Band gaps for a set of crystals that contain zinc

This table gives calculated values of band gaps for 8 crystals that contain zinc. The calculations were done with TM in VASP 6.6.1. A separate method, HSE06, was used to relax the crystal structures before these calculations were run. Unlike the other columns, the mean atomic mass is simply worked out from the formula of each crystal.

| crystal | structure | band gap (eV) | mean atomic mass (u) |
|---|---|---|---|
| ZnSiO3 | R-3 | 4.0 | 28 |
| Mg2ZnSe2S | Cmc2_1 | 2.7 | 51 |
| ZnS | zinc blende | 2.2 | 49 |
| ZnBeTe2 | I-42d | 2.0 | 82 |
| Mg2ZnCdSe4 | I-42m | 1.9 | 68 |
| Zn2SeS | P-4m2 | 1.7 | 60 |
| ZnSe | zinc blende | 1.5 | 72 |
| ZnAlSbTe | R3m | 1.4 | 85 |

In most cases, a crystal whose mean atomic mass is higher has a smaller band gap. Compared with Zn2SeS, ZnBeTe2 has the higher mean atomic mass (82 u against 60 u), yet its band gap of 2.0 eV is larger than the 1.7 eV of Zn2SeS. The largest band gap in this table is that of ZnSiO3, 4.0 eV, while the smallest is that of ZnAlSbTe, 1.4 eV.